Films with (110) faces that contain silicon with their computed surface energy and mean nearest-neighbour distance

Listed are 9 films with (110) faces that contain silicon together with their surface energy and mean nearest-neighbour distance. The numbers come from calculations with PET-OMat-S+D3(BJ), run in UPET.

```
crystal,crystal structure,film,surface energy (J/m²),mean nearest-neighbour distance (Å)
MgSiN2(110),I-42d,6.5 Å,2.510,1.782
HfSi2C3(110),Cmc2_1,9.9 Å,2.420,1.892
ZrPtSi(110),half-Heusler,10.7 Å,2.394,2.552
Si2N2O(110),Cmc2_1,18.9 Å,2.127,1.664
SiO2(110),rutile,8.9 Å,1.675,1.740
HfSiO4(110),I4_1/amd,9.4 Å,1.568,1.721
Sc2Si2O7(110),C2/m,5.1 Å,1.168,1.714
ZnSiAs2(110),I-42d,5.9 Å,0.896,2.362
CdSiBi2(110),I-42d,9.2 Å,0.430,2.735
```

At 2.510 J/m², MgSiN2(110) tops the table in surface energy, while CdSiBi2(110) sits at the bottom with 0.430 J/m². Knowing the surface energy of a crystal here tells you little about its mean nearest-neighbour distance, because the two do not track each other in any clear way. Although the surface energy of HfSi2C3(110) (2.420 J/m²) nearly matches that of ZrPtSi(110) (2.394 J/m²), the mean nearest-neighbour distance of HfSi2C3(110) is 1.892 Å, well away from the 2.552 Å of ZrPtSi(110).